### Bulk modulus, Young's modulus, minimum optical phonon frequency and Poisson's ratio across crystals that contain tin

Calculations with r2SCAN in GPAW 26.7.0 gave the bulk modulus, Young's modulus, minimum optical phonon frequency and Poisson's ratio listed here. The table holds 13 crystals that contain tin.

```
crystal	structure	bulk modulus (GPa)	Young's modulus (GPa)	min. optical phonon at Γ (cm⁻¹)	Poisson's ratio
SnC7	P-43m	278.6	495.21	314	0.2037
LiMgPtSn	F-43m	96.3	118.42	116	0.2950
Si7Sn	P-43m	86.3	145.17	106	0.2198
MgCuSn	half-Heusler	72.8	102.96	163	0.2642
LiAg2Sn	Heusler	69.0	54.14	83	0.3693
YSn3	Cu3Au type	63.7	53.21	62	0.3609
ZnSnAs2	I-42d	62.7	91.28	67	0.2572
Li2CuSn	F-43m	56.6	91.62	137	0.2302
Mg2Sn	antifluorite	46.7	87.26	194	0.1883
LiMgSn	half-Heusler	37.2	39.42	153	0.3234
Na2CdSnSe3S	Cm	32.2	19.15	44	0.4009
Rb2SnCl6	Fm-3m	15.1	20.79	32	0.2705
Cs2SnI6	Fm-3m	10.2	13.97	12	0.2723
```

SnC7 has the highest minimum optical phonon frequency, at 314 cm⁻¹. Cs2SnI6 has the lowest, at 12 cm⁻¹. Sort the crystals by minimum optical phonon frequency. The Young's modulus then mostly rises along the list. So a higher minimum optical phonon frequency tends to go with a higher Young's modulus. The tendency does not hold for Mg2Sn and Si7Sn. The minimum optical phonon frequency is 194 cm⁻¹ for Mg2Sn and 106 cm⁻¹ for Si7Sn. The Young's modulus is 87.26 GPa for Mg2Sn and 145.17 GPa for Si7Sn, so lower for Mg2Sn. The same happens with LiMgSn and ZnSnAs2. Here LiMgSn has a higher minimum optical phonon frequency of 153 cm⁻¹, while ZnSnAs2 has 67 cm⁻¹. Still, the Young's modulus of LiMgSn is lower: 39.42 GPa, compared with 91.28 GPa for ZnSnAs2.